## Calculated maximum atomic spin moment and maximum gap near the Fermi level of point defects in crystals that contain germanium

The table below lists the maximum atomic spin moment and maximum gap near the Fermi level of 10 point defects in crystals that contain germanium. All values were calculated with LDA in VASP 6.6.1. Before these calculations, the structures were relaxed with PBE.

| crystal | crystal structure | defect | max. spin moment of an atom (μB) | max. gap near the Fermi level (eV) |
|---|---|---|---|---|
| Ge5SnN8 | Pm | Ge vacancy (site 1 of 5), cell of 27 atoms | 0.67 | 0.70 |
| GeSnO4 | Pmn2_1 | Sn vacancy, cell of 23 atoms | 0.58 | 0.78 |
| ZrHfGe2O8 | I-4 | Ge vacancy (site 1 of 2), cell of 23 atoms | 0.56 | 3.29 |
| ZnCdGe2O6 | R3 | Ge vacancy (site 1 of 2), cell of 39 atoms | 0.43 | 1.30 |
| GeC7 | P-43m | H interstitial, cell of 65 atoms | 0.33 | 1.19 |
| Ge2AsP | – | 16.7% Si, sheet | 0.17 | 0.94 |
| Al4GeO8 | C2/m | 12.5% Zn | 0.17 | 3.31 |
| Ge2SiN4 | R3m | Si vacancy (4-fold site), cell of 27 atoms | 0.10 | 2.06 |
| Si3Ge3N8 | C2 | Al-doped, cell of 28 atoms | 0.06 | 2.48 |
| Zr3GeO8 | I-42m | Zr vacancy (8-fold site), cell of 23 atoms | 0.00 | 4.18 |

The maximum atomic spin moment and the maximum gap near the Fermi level tended to move in opposite directions: where the maximum atomic spin moment was larger, the maximum gap near the Fermi level was usually smaller. This did not hold for the Ge vacancy in ZrHfGe2O8 and Ge2AsP with 16.7% Si. The maximum atomic spin moment of the Ge vacancy in ZrHfGe2O8, 0.56 μB, exceeded that of Ge2AsP with 16.7% Si, 0.17 μB, but the maximum gap near the Fermi level of the Ge vacancy in ZrHfGe2O8 was larger, at 3.29 eV against 0.94 eV. A further exception was Al4GeO8 with 12.5% Zn, which had a larger maximum atomic spin moment than Al-doped Si3Ge3N8 (0.17 μB against 0.06 μB), yet its maximum gap near the Fermi level of 3.31 eV was larger than that of Al-doped Si3Ge3N8, at 2.48 eV. The maximum atomic spin moment was largest for the Ge vacancy in Ge5SnN8, at 0.67 μB, and smallest for the Zr vacancy in Zr3GeO8, at 0.00 μB.